The mean nearest-neighbour distance and formation energy of 12 crystals of space group P-3m1 are listed in the table below. All values were calculated at the SevenNet-l3i5 level with SevenNet.

\begin{tabular}{lrr}
\hline
crystal & mean nearest-neighbour distance (Å) & formation energy (eV/atom) \\
\hline
CoRu5 & 2.6280 & 0.0314 \\
GaIn2Sb3 & 2.9518 & 0.0109 \\
Cr3NiAs4 & 2.4885 & -0.2336 \\
CdSn2Te3 & 3.1409 & -0.2905 \\
HfMo2C3 & 2.2107 & -0.3121 \\
AuPdSn2 & 2.7999 & -0.3590 \\
EuCd2As2 & 2.8352 & -0.6414 \\
YAl2N3 & 2.1488 & -1.1632 \\
HfV2N3 & 2.0972 & -1.3180 \\
ZrGe3Sn2O9 & 2.0939 & -1.4033 \\
LuScGa2O6 & 2.0018 & -2.7263 \\
BaCa2Ta3O9 & 2.1598 & -2.7988 \\
\hline
\end{tabular}

A tendency for the formation energy to be higher in crystals whose mean nearest-neighbour distance is larger can be seen in the table. An exception is found for CdSn2Te3 and CoRu5. The mean nearest-neighbour distance of CdSn2Te3 is larger (3.1409 Å against 2.6280 Å), yet its formation energy is lower (−0.2905 eV/atom against 0.0314 eV/atom). Among the crystals considered, CoRu5 has the highest formation energy, at 0.0314 eV/atom, while the lowest formation energy, −2.7988 eV/atom, is obtained for BaCa2Ta3O9.